Using MACE 0.3.16 at the MACE-MPA-0 level, I obtained the density, mean nearest-neighbour distance, formation energy and maximum zone-centre phonon frequency without LO shift for 14 crystals that contain oxygen, as tabulated below.

```
crystal,structure,density (g/cm³),mean nearest-neighbour distance (Å),formation energy (eV/atom),"max. phonon at Γ, no LO shift (cm⁻¹)"
Ru2SiO,P-6m2,8.42,2.3150,-0.3363,427.9
SrZrO3,cubic perovskite,5.10,2.2720,-3.3514,549.9
KLaHfBiO6,F-43m,7.23,2.2529,-2.4867,755.9
BaSn3Pb2O9,P4/mmm,8.19,2.2367,-1.7791,681.4
KSn2BiO6,Fm-3m,7.16,2.2034,-1.5337,820.3
BaSn2PbO6,Imm2,7.84,2.1977,-1.9400,642.0
La2TiPbO6,P4/mmm,7.08,2.1650,-2.4960,665.5
KLaTi2O6,I-42m,5.08,2.1009,-3.1593,784.4
Sc2CuPbO6,P-6m2,5.91,2.0455,-2.1086,629.2
SrZrAl2O6,P4/mmm,5.29,1.9956,-3.0416,819.8
Sc2AlGaO6,R3,4.47,1.9535,-3.0929,654.9
TaSbO5,I4mm,4.79,1.9135,-2.0794,951.0
GaSiGeO6,P2,2.95,1.6828,-1.9513,981.8
LuYH6O6,P-6,5.07,1.1763,-2.1059,3683.8
```

I observe a tendency for the density to increase along with the mean nearest-neighbour distance, with some exceptions. Compare SrZrO3 and BaSn2PbO6. The mean nearest-neighbour distance of SrZrO3 is larger (2.2720 Å against 2.1977 Å), but its density is lower (5.10 g/cm³ against 7.84 g/cm³), contrary to the tendency. KLaTi2O6 is a further exception: its mean nearest-neighbour distance is larger than that of SrZrAl2O6 (2.1009 Å against 1.9956 Å), yet its density is lower than that of SrZrAl2O6 (5.08 g/cm³ against 5.29 g/cm³). In terms of density, Ru2SiO (8.42 g/cm³) and GaSiGeO6 (2.95 g/cm³) mark the two ends of the set. I find a mean density of 7.73 g/cm³ for the 3 crystals that contain tin, and of 5.58 g/cm³ for all others.